Computed maximum shift of a host atom and outward shift of the neighbours of point defects in crystals that contain germanium

The maximum shift of a host atom and outward shift of the neighbours shown here were obtained from GFN1-xTB calculations in tblite 0.8.0 for 12 point defects in crystals that contain germanium.

| crystal | crystal structure | defect | max. shift of a host atom (Å) | mean outward shift of neighbours (Å) |
|---|---|---|---|---|
| Co4Si3Ge | R3 | Co vacancy (next to 6 Co, 1 Ge and 6 Si), cell of 31 atoms | 0.081 | −0.01 |
| Si3Ge | Amm2 | Ge-on-Si antisite (next to 4 Si), +0.75% biaxial strain in the (11-20) plane, cell of 32 atoms | 0.066 | 0.06 |
| Ge11Sn5 | Pmm2 | Ge vacancy (site 4 of 7), cell of 31 atoms | 0.885 | −0.60 |
| Ge3C | P3m1 | C vacancy, cell of 35 atoms | 1.791 | −0.29 |
| Ge7Sn | Pmn2_1 | Ge-on-Sn antisite, cell of 32 atoms | 0.165 | −0.14 |
| Si2Ge | Cm | Si-on-Ge antisite (site 3 of 4), cell of 36 atoms | 0.065 | −0.05 |
| Si14GeSn | P-4m2 | Si-on-Sn antisite, cell of 64 atoms | 0.194 | −0.19 |
| Si3Ge2 | Imm2 | Si vacancy (site 1 of 6), cell of 29 atoms | 0.493 | −0.42 |
| Si3Ge2SnC2 | R3m | Ge vacancy (3-fold site), cell of 31 atoms | 0.528 | −0.51 |
| Si2Ge3Sn | P3m1 | Sn-on-Ge antisite (next to 1 Si and 3 Sn), cell of 24 atoms | 0.289 | 0.18 |
| GeC | P3m1 | C vacancy (site 3 of 5), cell of 29 atoms | 0.103 | −0.08 |
| Si4Ge3Sn | R3m | Si-on-Ge antisite (site 2 of 3), cell of 32 atoms | 0.078 | −0.04 |

I found that a larger maximum shift of a host atom usually went together with a smaller outward shift of the neighbours. This did not hold for the Sn-on-Ge antisite in Si2Ge3Sn and the Si-on-Ge antisite in Si2Ge. The maximum shift of a host atom of the Sn-on-Ge antisite in Si2Ge3Sn was larger, 0.289 Å against 0.065 Å, yet its outward shift of the neighbours was larger, 0.18 Å against −0.05 Å. The C vacancy in Ge3C and the Ge vacancy in Si3Ge2SnC2 likewise went against the tendency. In our results the C vacancy in Ge3C showed the larger maximum shift of a host atom (1.791 Å versus 0.528 Å) together with a larger outward shift of the neighbours (−0.29 Å versus −0.51 Å). The maximum shift of a host atom ranged from 0.065 Å for the Si-on-Ge antisite in Si2Ge to 1.791 Å for the C vacancy in Ge3C.